Here you'll find 10 crystals of four elements. For each, the formation energy, effective hole mass, mean nearest-neighbour distance and effective electron mass were calculated with PBE in SIESTA.

```
crystal     structure  formation energy (eV/atom)  hole mass (mₑ)  mean nearest-neighbour distance (Å)  electron mass (mₑ)
La4SeSO4         P2/m                     -3.1973             1.3                                2.559                 1.0
Sc2AlBiO6          R3                     -2.7274             2.8                                2.032                 0.9
Ta2NbVO10          Pm                     -2.6867             2.4                                1.826                 1.8
HfSiSn2O8        Cmmm                     -2.2190             1.9                                1.939                 0.3
YSc2InN4         Cmme                     -1.4757             0.3                                2.285                 0.3
Na3CaLuSe4      P-43m                     -1.2802             1.1                                2.802                 0.3
AlGa4InN6          Cm                     -0.6410             0.4                                1.967                 0.1
Li2AsPSe4          P1                     -0.5732             0.6                                2.462                 0.3
Al3InSb2P2        R3m                     -0.2807             0.2                                2.514                 0.1
Cs4AgRhC4       P-3m1                      0.1056             4.6                                2.270                 0.5
```

The effective electron mass and the effective hole mass mostly move together, so a larger effective electron mass usually means a larger effective hole mass. Not every pair fits. The effective electron mass of La4SeSO4 is larger than that of Cs4AgRhC4 (1.0 mₑ against 0.5 mₑ), and still the effective hole mass of La4SeSO4 is smaller (1.3 mₑ against 4.6 mₑ). The mean effective electron mass is 1.0 mₑ across the 4 crystals that contain oxygen, compared with 0.3 mₑ across the others.